# Formation energy, maximum atomic spin moment and degree of spin polarisation near the Fermi level across crystals of space group P4mm

This table covers 11 crystals of space group P4mm. It shows formation energy, maximum atomic spin moment and degree of spin polarisation near the Fermi level. These were computed with PBE, using VASP 6.6.1.

```
crystal       formation energy (eV/atom)  max. spin moment of an atom (μB)  degree of spin polarisation (%)
SrCaFe2Bi4                         -0.18                              2.75                               45
Mn2Fe3Ni4Pt                        -0.05                              3.43                               48
CoNi3Pt4                           -0.05                              1.92                               57
Ga2Fe3Co3Ir2                       -0.17                              2.94                               34
Co3Ni3Ru2                           0.14                              1.46                                6
MnFe3Pd2Pt2                        -0.16                              3.71                               50
Mn3Co3Ni4                           0.04                              1.88                                9
MnCo2Pt                            -0.04                              3.27                               17
Sc2V2SiGe                          -0.63                              0.20                                6
Co2Cu4PtRu                          0.08                              1.71                               28
Ti3CoRuMo                          -0.41                              0.53                                7
```

The highest formation energy in the table belongs to Co3Ni3Ru2. The lowest belongs to Sc2V2SiGe. Maximum atomic spin moment does not tell us much about formation energy here. There is no clear pattern. Split the table in two. The 4 crystals that contain nickel have a mean formation energy of 0.02 eV/atom. The rest have a mean of -0.22 eV/atom.